## Computed change in volume per atom, substitution energy and distance to the site's neighbours of point defects in crystals that contain nitrogen

Calculated here with MACE-MPA-0 in MACE: change in volume per atom, substitution energy and distance to the site's neighbours of 17 point defects in crystals that contain nitrogen, one row per crystal.

```
crystal	crystal structure	defect	change in volume (%)	substitution energy (eV)	mean distance to neighbours (Å)
Sc3InN4	I4/mmm	Sn-doped, cell of 32 atoms	-0.41	0.32	2.25
Sc3GaN4	R-3m	Ge-doped, cell of 32 atoms	-0.10	1.06	2.12
MoN	WC type	W-doped, cell of 36 atoms	-0.08	0.26	2.16
Y2InN3	I4/mmm	Sn-doped, cell of 30 atoms	0.35	0.22	2.30
Si5GeN8	I-4	O-doped, cell of 28 atoms	0.59	-1.97	1.87
W2MoN3	P-6m2	B-doped, cell of 24 atoms	1.06	0.85	2.16
B6PN5	Cm	C-doped, cell of 36 atoms	1.21	1.72	1.60
VMoN2	P-6m2	Sb-doped, cell of 32 atoms	1.85	5.06	2.29
SiN2	Pa-3	As-doped, cell of 24 atoms	2.71	3.95	1.97
ZrHfN2	Pmma	Cl-doped, cell of 32 atoms	2.72	3.75	2.47
Zr2CN	R-3m	P-doped, cell of 28 atoms	2.98	2.21	2.48
HfNb3C2N2	P-6m2	S-doped, cell of 32 atoms	3.00	1.45	2.45
Zr2HfCN2	P3m1	P-doped, cell of 24 atoms	3.50	2.31	2.45
Y4HfN5	I4/m	P-doped, cell of 30 atoms	3.52	2.10	2.57
ZrTaCN	P4/mmm	Se-doped, cell of 32 atoms	3.66	4.00	2.47
Li3N	P6/mmm	Se-doped, +1% biaxial strain in the (0001) plane, cell of 32 atoms	4.43	-0.91	2.35
Al2GaIn2N5	R3m	S-doped, cell of 30 atoms	4.76	0.28	2.41
```

Range of change in volume per atom: from -0.41 % for Sn-doped Sc3InN4 up to 4.76 % for S-doped Al2GaIn2N5. On the whole, distance to the site's neighbours and change in volume per atom rise together. Where the distance to the site's neighbours is larger, the change in volume per atom is mostly larger too. Not every pair follows the tendency. The distance to the site's neighbours of Sn-doped Sc3InN4 is larger than that of C-doped B6PN5 (2.25 Å versus 1.60 Å), while its change in volume per atom of -0.41 % is smaller than the 1.21 % of C-doped B6PN5. Defect energies are for neutral defects, with atoms exchanged with the pure elements.